### Table of density of states near the Fermi level and work function for films with (100) faces that contain molybdenum

The table lists the density of states near the Fermi level and work function of 8 films with (100) faces that contain molybdenum, as calculated with PBEsol in GPAW.

| crystal | crystal structure | film | DOS within 0.2 eV of the Fermi level (states/eV per atom) | work function (eV) |
|---|---|---|---|---|
| MoSiO4(100) | – | 10 Å, O at the surface | 0.215 | 5.9 |
| CoW3Mo(100) | – | 13 Å, Co at the surface | 0.785 | 5.0 |
| W2MoSi6(100) | – | 12 Å, Si at the surface | 0.337 | 4.8 |
| WMoSi2Ge2(100) | – | 8 Å, Ge at the surface | 0.530 | 4.5 |
| W4Mo(100) | C2/m | 19.3 Å | 0.604 | 4.4 |
| TaMoC2(100) | Imm2 | 8.8 Å | 0.540 | 4.0 |
| TaMo(100) | Cmmm | 6.4 Å | 1.774 | 4.0 |
| Ti2Mo5(100) | C2/m | 9.8 Å | 0.937 | 3.8 |

In general, the density of states near the Fermi level is lower where the work function is larger. An exception is seen for CoW3Mo(100) and WMoSi2Ge2(100): CoW3Mo(100) has the larger work function of the two (5.0 eV against 4.5 eV), yet its density of states near the Fermi level is higher (0.785 states/eV per atom against 0.530 states/eV per atom).